This log entry collects the densities of states at the Fermi level of 15 crystals that contain tellurium, calculated at the LDA level in FLEUR MaX-R8.1. Before these calculations, all crystal structures had been relaxed with PBE+D3(BJ). Unlike the other columns, the mean atomic mass was not obtained from the calculations. It follows from the formula.

```
crystal            DOS at the Fermi level (states/eV per atom)  mean atomic mass (u)
ReTeSe (R3m)                                               0.8                 130.9
GaInTeSe2 (R3m)                                            0.3                  94.0
GaBiTeSe2 (R3m)                                            0.1                 112.8
TaTeS (P-6m2)                                              1.4                 113.5
GaSbTeSe2 (R3m)                                            0.2                  95.4
Ta2Te3Se (P3m1)                                            0.9                 137.3
NbTeSe (R3m)                                               0.9                  99.8
PtTe2 (CdI2 type)                                          0.5                 150.1
Ga2Te2S (R3m)                                              0.4                  85.3
IrTe2 (CdI2 type)                                          0.6                 149.1
NbTeS (P-6m2)                                              1.4                  84.2
VTe2 (CdI2 type)                                           0.9                 102.0
NbTe2 (CdI2 type)                                          0.7                 116.0
Ti2TeSe3 (P3m1)                                            0.5                  76.7
SiTe2 (CdI2 type)                                          0.5                  94.4
```

The 4 crystals that contain gallium have a mean density of states at the Fermi level of 0.2 states/eV per atom, against 0.8 states/eV per atom for the rest. No clear relation between density of states at the Fermi level and mean atomic mass shows up in this table.